Below you will find band gap and bulk modulus of 13 crystals of three elements. The numbers come from LDA calculations run in CP2K 2026.2.

| crystal | band gap (eV) | bulk modulus (GPa) |
|---|---|---|
| Mg3ZnF8 (Pmmm) | 5.1 | 111.71 |
| Sn2CO6 (C2) | 1.9 | 53.17 |
| AlIn2N3 (Immm) | 0.9 | 207.86 |
| Zn2TeSe (P-4m2) | 0.9 | 62.26 |
| B2SbAs (P-4m2) | 0.9 | 123.10 |
| CaMgSi (half-Heusler) | 0.7 | 47.75 |
| GaB3P4 (P-43m) | 0.3 | 143.37 |
| Cd4Te3Se (Amm2) | 0.3 | 47.43 |
| MgSnN2 (R3m) | 0.0 | 125.90 |
| Pb2SeS (P4/nmm) | 0.0 | 60.39 |
| Sn3PbSe4 (Pm-3m) | 0.0 | 61.51 |
| SnPbSe2 (P4/mmm) | 0.0 | 61.12 |
| GeSn6C (Pm) | 0.0 | 55.01 |

We could not find any clear link between bulk modulus and band gap in these results. AlIn2N3 comes out on top for bulk modulus with 207.86 GPa, while Cd4Te3Se sits at the bottom with 47.43 GPa. For bulk modulus, the mean is 58.54 GPa across the 5 crystals that contain selenium and 108.48 GPa across the others.